Calculated surface energy, mean nearest-neighbour distance and electron affinity for films with (11-20) faces

For 12 films with (11-20) faces, the surface energy, mean nearest-neighbour distance and electron affinity were calculated with PBEsol using CP2K 2026.2, and the results are collected in the table.

```json
[
  {"crystal": "Tl3IBr2(11-20)", "crystal structure": "P-6m2", "film": "6.8 Å", "surface energy (J/m²)": 0.16, "mean nearest-neighbour distance (Å)": 3.162, "electron affinity (eV)": 3.2},
  {"crystal": "GeTe(11-20)", "crystal structure": "R3m", "film": "12.5 Å", "surface energy (J/m²)": 0.35, "mean nearest-neighbour distance (Å)": 2.832, "electron affinity (eV)": 4.1},
  {"crystal": "RbYS2(11-20)", "crystal structure": "R-3m", "film": "8.2 Å", "surface energy (J/m²)": 0.67, "mean nearest-neighbour distance (Å)": 2.785, "electron affinity (eV)": 2.0},
  {"crystal": "GeSnTeSe(11-20)", "crystal structure": "R3m", "film": "10.5 Å", "surface energy (J/m²)": 0.40, "mean nearest-neighbour distance (Å)": 2.709, "electron affinity (eV)": 4.2},
  {"crystal": "SnPbSeS(11-20)", "crystal structure": "R3m", "film": "6.4 Å", "surface energy (J/m²)": 0.50, "mean nearest-neighbour distance (Å)": 2.666, "electron affinity (eV)": 4.0},
  {"crystal": "CdSe(11-20)", "crystal structure": "NiAs type", "film": "6.1 Å", "surface energy (J/m²)": 0.42, "mean nearest-neighbour distance (Å)": 2.590, "electron affinity (eV)": 5.2},
  {"crystal": "Ge4SnTe2S3(11-20)", "crystal structure": "R3m", "film": "8.1 Å", "surface energy (J/m²)": 0.30, "mean nearest-neighbour distance (Å)": 2.561, "electron affinity (eV)": 4.0},
  {"crystal": "Ca2BrN(11-20)", "crystal structure": "R-3m", "film": "5.5 Å", "surface energy (J/m²)": 1.00, "mean nearest-neighbour distance (Å)": 2.463, "electron affinity (eV)": 2.4},
  {"crystal": "AlInSbP(11-20)", "crystal structure": "P3m1", "film": "4.3 Å", "surface energy (J/m²)": 0.36, "mean nearest-neighbour distance (Å)": 2.461, "electron affinity (eV)": 3.9},
  {"crystal": "AlAs(11-20)", "crystal structure": "wurtzite", "film": "6.1 Å", "surface energy (J/m²)": 0.77, "mean nearest-neighbour distance (Å)": 2.456, "electron affinity (eV)": 4.4},
  {"crystal": "CaCuP(11-20)", "crystal structure": "P6_3/mmc", "film": "8.0 Å", "surface energy (J/m²)": 1.25, "mean nearest-neighbour distance (Å)": 2.445, "electron affinity (eV)": 3.0},
  {"crystal": "CdO(11-20)", "crystal structure": "wurtzite", "film": "3.6 Å", "surface energy (J/m²)": 0.69, "mean nearest-neighbour distance (Å)": 2.216, "electron affinity (eV)": 4.7}
]
```

In this set, the electron affinity was largest for CdSe(11-20), with 5.2 eV, and smallest for RbYS2(11-20), with 2.0 eV. The values did not reveal any clear link between the electron affinity and the mean nearest-neighbour distance.